## Crystals of space group Pbam that contain carbon: net spin moments per atom

In this exercise we work with 10 crystals of space group Pbam that contain carbon, whose net spin moments per atom were computed at the PBE+U level in VASP. Only the mean atomic mass was obtained without calculation, simply from the formula.

| crystal | net moment per atom (μB) | mean atomic mass (u) |
|---|---|---|
| GdTiB3C | 0.00 | 41.6 |
| EuCoC4 | 1.02 | 43.2 |
| GdRuC4 | 1.18 | 51.1 |
| GdWC4 | 1.22 | 64.9 |
| EuReC4 | 0.00 | 64.4 |
| EuB2C | 1.75 | 46.4 |
| GdIrC4 | 1.18 | 66.3 |
| Eu4BC4 | 3.30 | 74.1 |
| Gd4B2C3 | 3.28 | 76.3 |
| EuMoC4 | 1.17 | 49.3 |

If the rows are compared pairwise, the one with the higher mean atomic mass usually also has the larger net spin moment per atom. EuReC4 runs against this trend. Its mean atomic mass is higher than that of EuB2C (64.4 u against 46.4 u), yet its net spin moment per atom is smaller (0.00 μB against 1.75 μB). The 4 crystals that contain boron have a mean net spin moment per atom of 2.08 μB. The others average 0.96 μB.